**Calculated density of states near the Fermi level, basal-plane Drude plasma energy and c-axis product of resistivity and mean free path of elemental crystals**

For 8 elemental crystals, the table gives the density of states near the Fermi level, basal-plane Drude plasma energy and c-axis product of resistivity and mean free path obtained from WC calculations in SIESTA.

| crystal | structure | DOS within 0.2 eV of the Fermi level (states/eV per atom) | basal-plane Drude plasma energy (eV) | c-axis product of resistivity and mean free path (×10⁻¹⁶ Ω m²) |
|---|---|---|---|---|
| Sn | I4_1/amd | 0.5 | 9.36 | 9.26 |
| Li | bcc | 0.5 | 6.77 | 9.40 |
| Na | bcc | 0.4 | 6.19 | 13.99 |
| Mg | hcp | 0.4 | 7.47 | 8.91 |
| Al | hcp | 0.4 | 12.50 | 4.42 |
| Ag | hcp | 0.3 | 9.19 | 8.76 |
| Cd | hcp | 0.2 | 7.44 | 10.43 |
| Zn | hcp | 0.2 | 8.38 | 6.85 |

Taken over the whole table, a lower basal-plane Drude plasma energy is mostly found together with a larger c-axis product of resistivity and mean free path. Compare Sn and Zn. Although the c-axis product of resistivity and mean free path of Sn is larger (9.26 ×10⁻¹⁶ Ω m² against 6.85 ×10⁻¹⁶ Ω m²), its basal-plane Drude plasma energy (9.36 eV) is higher than the 8.38 eV of Zn. Nearly equal in c-axis product of resistivity and mean free path, at 9.26 ×10⁻¹⁶ Ω m² and 9.40 ×10⁻¹⁶ Ω m², Sn and Li still differ clearly in basal-plane Drude plasma energy, at 9.36 eV and 6.77 eV.